**Density and volume per atom calculated for crystals that contain aluminium**

The table lists the density and volume per atom of 8 crystals that contain aluminium, calculated with PET-OMat-S+D3(BJ) in UPET 0.3.1. Unlike the other columns, the mean atomic mass requires no calculation beyond the formula.

```
crystal            mean atomic mass (u)  density (g/cm³)  volume per atom (Å³)
AlGa4P5 (Cm)                         46             3.79                  20.2
AlB5N6 (P3m1)                        14             3.46                   6.6
LiAlSe2 (I-42d)                      48             3.54                  22.5
AlInO3 (P6_3/mmc)                    38             5.70                  11.1
Zn2Al2S5 (P-3m1)                     38             3.72                  17.1
Al2In4AsP5 (Pm)                      62             4.28                  24.0
Al3SbP2 (I-4m2)                      44             3.20                  22.9
AlIn3As2P2 (Pm)                      73             4.75                  25.5
```

The mean atomic mass and the volume per atom tend to rise together: a higher mean atomic mass usually comes with a larger volume per atom. AlGa4P5 does not follow this tendency: its mean atomic mass is higher than that of Al3SbP2 (46 u compared with 44 u), yet its volume per atom is smaller (20.2 Å³ compared with 22.9 Å³). Averaged over the 4 crystals that contain phosphorus, the volume per atom is 23.1 Å³, compared with 14.3 Å³ for the rest. Among these crystals, the volume per atom is largest for AlIn3As2P2, at 25.5 Å³, and smallest for AlB5N6, at 6.6 Å³.